### The basal-plane Drude plasma energy, basal-plane product of resistivity and mean free path and density of crystals of space group R-3m

For this report I calculated the basal-plane Drude plasma energy, basal-plane product of resistivity and mean free path and density of 9 crystals of space group R-3m, using r2SCAN in the unnamed code, and the results are gathered in the table below.

```
crystal  basal-plane Drude plasma energy (eV)  basal-plane product of resistivity and mean free path (×10⁻¹⁶ Ω m²)  density (g/cm³)
Sc2C                                    2.108                                                               20.764            3.184
Sc                                      3.179                                                               12.640            2.991
Lu                                      3.420                                                               14.243           10.037
PdRhO2                                  4.138                                                               17.323            8.325
Hf2C                                    4.449                                                               11.544           12.497
TaSiC2                                  5.593                                                               11.850            9.910
NiCu                                    5.996                                                                5.670            9.361
CuAuSn                                  7.638                                                                9.505           10.985
NiRu                                    8.090                                                                4.565           10.905
```

The basal-plane Drude plasma energy is highest for NiRu, at 8.090 eV, and lowest for Sc2C, at 2.108 eV. There is a general tendency for the basal-plane product of resistivity and mean free path to be smaller where the basal-plane Drude plasma energy is higher. PdRhO2 goes against this. Its basal-plane Drude plasma energy is higher than that of Sc (4.138 eV against 3.179 eV), yet its basal-plane product of resistivity and mean free path is larger (17.323 ×10⁻¹⁶ Ω m² against 12.640 ×10⁻¹⁶ Ω m²).